Calculated change in volume per atom and distance to the site's neighbours for point defects in crystals that contain arsenic

Here are 15 point defects in crystals that contain arsenic, each with its change in volume per atom and distance to the site's neighbours as calculated by MACE-MPA-0. The calculations were run in MACE.

| crystal | crystal structure | defect | change in volume (%) | mean distance to neighbours (Å) |
|---|---|---|---|---|
| CdAs2 | I4_122 | 25% Se | 1.22 | 2.7046 |
| In3As2P | I-4m2 | 6.67% Pb, −1.5% biaxial strain in the (001) plane | 1.03 | 2.7561 |
| Ga5InAs6 | Pm | 4.17% Sn | 1.01 | 2.6654 |
| Nb4AsP3 | Pmm2 | 6.25% Zr, −2% biaxial strain in the (001) plane | 0.68 | 2.5933 |
| AlGaInAs3 | Pm | Zn-doped, cell of 24 atoms | 0.57 | 2.5037 |
| Al2SbAs | F-43m | 25% Si | 0.33 | 2.4716 |
| K3Ag3As2 | R-3m | Si-doped, cell of 32 atoms | 0.22 | 2.5124 |
| In3SbAsP | P3m1 | 16.7% S | -0.47 | 2.6950 |
| EuAl2GaAs | P3m1 | Si-doped, cell of 30 atoms | -0.60 | 2.8436 |
| Al3Ga4As7 | R3m | Si-doped, cell of 42 atoms | -0.80 | 2.4182 |
| Al2AsP | P-4m2 | 25% S | -0.91 | 2.4690 |
| CdGeAs2 | I-42d | Zn-doped, cell of 40 atoms | -1.05 | 2.5218 |
| InAgAsCl | P3m1 | 11.1% Zn | -1.07 | 2.4602 |
| Mn2As | P4/nmm | Si-doped, cell of 24 atoms | -1.27 | 2.4629 |
| AlGa7As8 | Pm | N-doped, cell of 32 atoms | -3.63 | 2.0783 |

- Of all the crystals in the table, Si-doped EuAl2GaAs has the largest distance to the site's neighbours, at 2.8436 Å, and N-doped AlGa7As8 has the smallest, at 2.0783 Å.
- There is a general tendency in the table for a larger change in volume per atom to go along with a larger distance to the site's neighbours.
- The tendency does not hold everywhere. Compared with Si-doped EuAl2GaAs, Nb4AsP3 with 6.25% Zr has a larger change in volume per atom (0.68 % against -0.60 %) but a smaller distance to the site's neighbours (2.5933 Å against 2.8436 Å).
- Another case of this kind involves Zn-doped AlGaInAs3 and In3SbAsP with 16.7% S. With a larger change in volume per atom of 0.57 % against -0.47 % for In3SbAsP with 16.7% S, Zn-doped AlGaInAs3 might be expected to follow the tendency, yet its distance to the site's neighbours of 2.5037 Å is smaller than the 2.6950 Å found for In3SbAsP with 16.7% S.